## Computed change in volume per atom and density of states near the Fermi level of point defects in crystals that contain selenium

Calculations with rev-vdW-DF2 in VASP gave the change in volume per atom and density of states near the Fermi level for 14 point defects in crystals that contain selenium, which are tabulated below.

\begin{tabular}{lrrrr}
\hline
crystal & crystal structure & defect & change in volume (\%) & DOS within 0.4 eV of the Fermi level (states/eV per atom) \\
\hline
PtSnSe4 & P-3m1 & Cr-doped, cell of 24 atoms & -4.0 & 0.24 \\
TiWTe2Se2 & P-6m2 & 12.5\% P & -1.7 & 0.64 \\
YNbSe4 & P2/m & Mo-doped, cell of 24 atoms & -1.2 & 0.36 \\
NbWSe3S & P3m1 & 16.7\% As & -0.8 & 0.61 \\
NbWSe4 & P-6m2 & As-doped, cell of 24 atoms & -0.7 & 0.57 \\
NbWTe2Se2 & P3m1 & 16.7\% V & -0.6 & 0.45 \\
NbWSe2S2 & P3m1 & Mo-doped, cell of 24 atoms & 0.0 & 0.39 \\
Pt2TeSeS2 & P3m1 & Cl-doped, cell of 24 atoms & 0.1 & 0.33 \\
VWSe2S2 & P3m1 & 25\% P & 0.3 & 0.36 \\
NbW3SeS7 & P3m1 & I-doped, cell of 48 atoms & 1.0 & 0.18 \\
TiMoSe4 & P-6m2 & Al-doped, cell of 24 atoms & 1.5 & 0.61 \\
HfPtSe4 & P-3m1 & 25\% Sb & 3.4 & 0.46 \\
HfPtTeSe3 & Pm & 16.7\% I & 4.9 & 0.44 \\
Pt2Se3S & Pm & 25\% Sb & 6.4 & 0.37 \\
\hline
\end{tabular}

- We found no systematic connection between the change in volume per atom and the density of states near the Fermi level here.
- Grouping the crystals showed a mean change in volume per atom of 2.2 % for the 5 that contain platinum, against -0.2 % for all others.
- The change in volume per atom ranged from -4.0 % for Cr-doped PtSnSe4 to 6.4 % for Pt2Se3S with 25% Sb.